# Computed density of states near the Fermi level and lattice parameter a of crystals of space group P-3m1 that contain silicon

The following density of states near the Fermi level and lattice parameter a of 11 crystals of space group P-3m1 that contain silicon were calculated with VASP at the SCAN level.

```
crystal   DOS within 0.2 eV of the Fermi level (states/eV per atom)  a (Å)
Si3C                                                          0.146   3.41
CoNi2Si6                                                      0.139   3.77
Ni2RuSi6                                                      0.224   3.84
Ni2IrSi6                                                      0.234   3.88
Ni2PtSi6                                                      0.262   3.92
Ir3Si2                                                        0.186   3.97
Pt3Si2                                                        0.345   4.05
CaAl2Si2                                                      0.094   4.14
YAl2Si2                                                       0.305   4.18
SrAl2Si2                                                      0.090   4.19
SrSi2Pb2                                                      0.213   4.85
```

Sorting by lattice parameter a does not bring the densities of states near the Fermi level into any clear order. The lattice parameters a span 3.41 Å (Si3C) to 4.85 Å (SrSi2Pb2). A close lattice parameter a, 4.14 Å against 4.18 Å, does not give CaAl2Si2 and YAl2Si2 a close density of states near the Fermi level, which is 0.094 states/eV per atom against 0.305 states/eV per atom.